**Crystals of space group I4/mmm: densities**

Calculations with r2SCAN in VASP 6.6.1 supplied the densities shown for the 11 crystals of space group I4/mmm in this table. The column of mean atomic masses is derived from the formulas and is independent of the calculations.

```
crystal   density (g/cm³)  mean atomic mass (u)
Pb                   11.0                207.20
Zr2Au                10.0                126.47
Pt2SiAs2             10.0                113.62
Y                     4.5                 88.91
Rb                    1.5                 85.47
Mg3ZnTe4              5.2                 81.09
MoSi2                 6.3                 50.71
AlGa2N3               6.4                 34.74
B3As                  4.1                 26.84
Mg                    1.8                 24.30
Be                    1.9                  9.01
```

- The mean atomic mass and the density move largely in step, and a higher density is found mostly among the crystals whose mean atomic mass is higher.
- Among the crystals that break the pattern are Y and AlGa2N3, where a higher mean atomic mass for Y (88.91 u against 34.74 u) goes with a lower density (4.5 g/cm³ against 6.4 g/cm³).
- Since density is mean atomic mass over volume per atom, the larger volume per atom of Y, 33.0 Å³ compared with 9.0 Å³ in AlGa2N3, outweighs its heavier atoms and makes it the less dense crystal.
- No crystal here exceeds Pb in density, and none falls below Rb, whose value of 1.5 g/cm³ compares with 11.0 g/cm³ for Pb.